**Calculated density and minimum optical phonon frequency of crystals of space group P3m1**

For a first look at crystals of space group P3m1, the table shows the density and minimum optical phonon frequency of 12 of them, as calculated with r2SCAN in VASP. The mean atomic mass is worked out from the formula, not from the calculations.

| crystal | density (g/cm³) | min. optical phonon at Γ (cm⁻¹) | mean atomic mass (u) |
|---|---|---|---|
| Hg4TeSe2S | 7.7 | 15.23 | 140.0 |
| TaSi2B | 7.5 | 232.78 | 62.0 |
| WSi3C4 | 6.0 | 60.98 | 39.5 |
| GaIn2SbAs2 | 5.5 | 34.55 | 95.2 |
| Ge3Sn | 5.4 | 45.51 | 84.1 |
| Al3InN4 | 4.5 | 99.18 | 31.5 |
| GaAlAs2 | 4.5 | 71.44 | 61.6 |
| MgSiSb2 | 4.0 | 32.17 | 74.0 |
| MgSiAs2 | 3.5 | 56.66 | 50.6 |
| Al2SbP | 3.5 | 76.17 | 51.7 |
| Al2AsP | 3.1 | 67.23 | 40.0 |
| AlBP2 | 2.6 | 138.65 | 24.9 |

As a general tendency, the mean atomic mass is lower where the minimum optical phonon frequency is higher. The trend is not followed by TaSi2B and WSi3C4. The minimum optical phonon frequency of TaSi2B is higher (232.78 cm⁻¹, against 60.98 cm⁻¹ for WSi3C4), while the mean atomic mass of TaSi2B, at 62.0 u, is higher than the 39.5 u of WSi3C4.